## Band gaps calculated for crystals that contain zinc

The table contains 16 crystals that contain zinc together with their band gaps, which were calculated with WC in FLEUR. Before these calculations, all structures had been relaxed with r2SCAN. Unlike the other columns, the mean atomic mass did not come from the calculations, since it follows from the formula alone.

```
crystal               band gap (eV)  mean atomic mass (u)
ZnIn2SnSb4 (I-42m)              0.0                   113
ZnCu2PbS4 (I-42m)               0.0                    66
BaZn2As2 (I4/mmm)               0.0                    84
Zn2SeS (C2/m)                   0.0                    60
Zn2NiCuS8 (P-1)                 0.0                    42
TiZnRh2 (Heusler)               0.0                    80
Zn3CdO4 (R-3m)                  0.3                    47
MgZn2CdO4 (Pm)                  0.8                    41
ZnSiAsP (I2_12_12_1)            1.1                    50
CaZnO2 (P-4m2)                  1.1                    34
Zn2GaIn3O8 (R-3m)               1.4                    48
ZnSnO3 (R-3)                    1.5                    46
MgZnO2 (Cm)                     1.9                    30
ZnS (wurtzite)                  2.1                    49
Mg3ZnO4 (P-43m)                 2.7                    25
ZnAl2O4 (spinel)                4.0                    26
```

Splitting the table into the 8 crystals that contain oxygen and the rest gave a mean band gap of 1.7 eV for the first group and 0.4 eV for the second. I found that a larger band gap usually went together with a lower mean atomic mass. ZnSiAsP and Zn2NiCuS8 went against this. With 1.1 eV, ZnSiAsP had a larger band gap than Zn2NiCuS8, which had 0.0 eV. Even so, the mean atomic mass of ZnSiAsP, 50 u, was higher than that of Zn2NiCuS8, 42 u. ZnS and MgZn2CdO4 likewise went against the tendency. In our results ZnS showed the larger band gap (2.1 eV versus 0.8 eV) together with a higher mean atomic mass (49 u versus 41 u). Calculations with WC usually give band gaps below the measured values.